### Computed maximum atomic spin moment and density of states near the Fermi level of sheets that contain iron

Calculations with r2SCAN in VASP gave the maximum atomic spin moment and density of states near the Fermi level of 6 sheets that contain iron, which are listed in the table. All crystal structures came from an earlier relaxation with PBEsol.

```
crystal    max. spin moment of an atom (μB)  DOS within 0.2 eV of the Fermi level (states/eV per atom)
MnFeP2S6                              4.306                                                      0.415
MnFeP2Se6                             4.280                                                      0.477
Cd2FeO6                               2.816                                                      0.404
Mn2FeO6                               3.509                                                      0.589
MnFeP2O6                              4.498                                                      0.482
FeBr2                                 3.566                                                      0.763
```

The density of states near the Fermi level and the maximum atomic spin moment showed no clear relation in this table. At the two ends of the range of density of states near the Fermi level stood FeBr2 with 0.763 states/eV per atom and Cd2FeO6 with 0.404 states/eV per atom. Averaged over the 3 crystals that contain phosphorus, the density of states near the Fermi level was 0.458 states/eV per atom. For the remaining crystals the mean was 0.585 states/eV per atom.